Listed here are 9 crystals that contain zirconium together with their density, mean nearest-neighbour distance and formation energy, each value having been calculated at the MACE-MPA-0 level in MACE. Such calculations leave open whether every crystal listed can be made. Some exist only on paper.

<table>
<tr><th>crystal</th><th>structure</th><th>density (g/cm³)</th><th>mean nearest-neighbour distance (Å)</th><th>formation energy (eV/atom)</th></tr>
<tr><td>ZrCr2MoN4</td><td>P3m1</td><td>7.3</td><td>2.1257</td><td>-0.583</td></tr>
<tr><td>Zr3HfSe8</td><td>C222</td><td>5.5</td><td>2.6658</td><td>-1.183</td></tr>
<tr><td>ZrHf2C2N</td><td>P-3m1</td><td>10.8</td><td>2.2888</td><td>-1.298</td></tr>
<tr><td>Mg4ZrSiO8</td><td>C2/m</td><td>3.7</td><td>1.9236</td><td>-2.899</td></tr>
<tr><td>ZrTi2Si3O12</td><td>P1</td><td>2.6</td><td>1.6916</td><td>-3.062</td></tr>
<tr><td>NaLaZr2O6</td><td>Imm2</td><td>5.3</td><td>2.1666</td><td>-3.292</td></tr>
<tr><td>SrZrO3</td><td>Cmcm</td><td>5.2</td><td>2.2196</td><td>-3.398</td></tr>
<tr><td>BaSrZrHfO6</td><td>P4_2/m</td><td>6.7</td><td>2.2297</td><td>-3.451</td></tr>
<tr><td>Ba3ZrHf2O9</td><td>Cmmm</td><td>7.4</td><td>2.2744</td><td>-3.478</td></tr>
</table>

As a rule, those crystals whose density is higher also have a mean nearest-neighbour distance that is larger. An exception is ZrCr2MoN4 compared with Zr3HfSe8. Its density is higher: 7.3 g/cm³ versus 5.5 g/cm³. Its mean nearest-neighbour distance is smaller: 2.1257 Å versus 2.6658 Å.